## Computed density and volume per atom for a set of crystals that contain rubidium

We calculated the density and volume per atom of 11 crystals that contain rubidium with MACE-MPA-0, using MACE, and collect the results in the table below. The mean atomic mass listed in the table is not a calculated quantity but follows directly from the chemical formula.

```
crystal,structure,mean atomic mass (u),density (g/cm³),volume per atom (Å³)
CsRb,CsCl type,109.19,1.89,96.133
RbI,rock salt,106.18,3.41,51.756
Rb4CuPBr3,P-6m2,75.12,2.94,42.388
RbKSn2O3,R-3m,58.57,3.97,24.515
RbYSO,Pmm2,55.61,3.25,28.434
RbKInCuCl6,R-3m,51.56,3.21,26.658
RbO,zinc blende,50.73,2.69,31.375
RbScS2,R-3m,48.64,3.28,24.655
Rb2MoO4,C2/m,47.27,3.62,21.684
RbScZnN2,P-4m2,44.76,3.81,19.527
RbNa5,P-3m1,33.40,1.23,45.194
```

In general, the density decreases as the volume per atom increases, so that a larger volume per atom mostly goes with a lower density. This trend is not without exceptions. RbI has a larger volume per atom than RbKInCuCl6 (51.756 Å³ against 26.658 Å³), yet its density is higher (3.41 g/cm³ against 3.21 g/cm³). Because density is the ratio of mean atomic mass to volume per atom, RbI can be denser than RbKInCuCl6 while having the larger volume per atom. Its atoms are heavier on average (106.18 u compared with 51.56 u), and this fully explains the difference. The volume per atom ranges from 19.527 Å³ for RbScZnN2 to 96.133 Å³ for CsRb.